# Computed densities of states near the Fermi level across crystals of space group R32

Calculations with LDA in GPAW 26.7.0 provided the densities of states near the Fermi level of 7 crystals of space group R32, which are summarized in the table below. These calculations start from structures that had previously been relaxed with PBEsol. Only the mean atomic mass is not a calculated quantity here. It is fixed by the formula.

```
crystal    DOS within 0.2 eV of the Fermi level (states/eV per atom)  mean atomic mass (u)
Pb5Sb                                                           0.49                 193.0
Ta3Nb3Ge2                                                       1.23                 120.9
Ta3Nb3Pb2                                                       1.23                 154.5
Au5Sn                                                           0.26                 183.9
AlAu5                                                           0.33                 168.6
GaAu5                                                           0.33                 175.8
Ta3Nb3Sn2                                                       1.30                 132.4
```

Among these crystals, Ta3Nb3Sn2 has the highest density of states near the Fermi level (1.30 states/eV per atom), while Au5Sn has the lowest (0.26 states/eV per atom). The mean atomic mass and the density of states near the Fermi level tend to move in opposite directions: a higher mean atomic mass usually comes with a lower density of states near the Fermi level. Not every pair follows the rule. For Pb5Sb the mean atomic mass is 193.0 u and for AlAu5 it is 168.6 u, yet the density of states near the Fermi level of Pb5Sb (0.49 states/eV per atom) is higher than that of AlAu5 (0.33 states/eV per atom).